Electron affinity, ionisation energy and minimum direct gap results for films with (10-10) faces

Calculations with LDA in CP2K were carried out for 13 films with (10-10) faces. The table lists the resulting electron affinity, ionisation energy and minimum direct gap. Structural relaxation had been done separately, with PBEsol.

| crystal | crystal structure | film | electron affinity (eV) | ionisation energy (eV) | minimum direct gap (eV) |
|---|---|---|---|---|---|
| SiC(10-10) | P6_3mc | 10.7 Å, H-capped | 2.3 | 4.946 | 2.615 |
| Sc2Al3InN6(10-10) | P31m | 9.8 Å | 2.5 | 4.593 | 2.140 |
| MgO(10-10) | P6_3/mmc | 15.1 Å | 2.5 | 5.559 | 3.077 |
| AlN(10-10) | wurtzite | 5.4 Å | 3.3 | 5.938 | 2.767 |
| AlAs(10-10) | wurtzite | 17.4 Å | 3.9 | 5.399 | 1.686 |
| Zn2SeS(10-10) | P6_3mc | 16.8 Å | 4.2 | 5.585 | 1.426 |
| ZnS(10-10) | P6_3mc | 10.9 Å | 4.3 | 5.103 | 0.843 |
| GaN(10-10) | – | 8 Å, Ga at the surface | 4.4 | 6.044 | 1.677 |
| InAs(10-10) | wurtzite | 14.9 Å | 4.6 | 4.926 | 0.346 |
| AlInO3(10-10) | P6_3/mmc | 8.5 Å | 4.8 | 6.074 | 1.426 |
| Ga2InN3(10-10) | – | 8 Å, In at the surface | 4.8 | 5.141 | 0.308 |
| In6PN5(10-10) | P31m | 10.9 Å | 5.0 | 5.367 | 0.481 |
| VAlC2(10-10) | P6_3mc | 5.7 Å | 5.1 | 5.454 | 0.494 |

The ionisation energy ranged from 4.593 eV for Sc2Al3InN6(10-10) to 6.074 eV for AlInO3(10-10). Sorting the entries by minimum direct gap did not bring any order into the ionisation energy.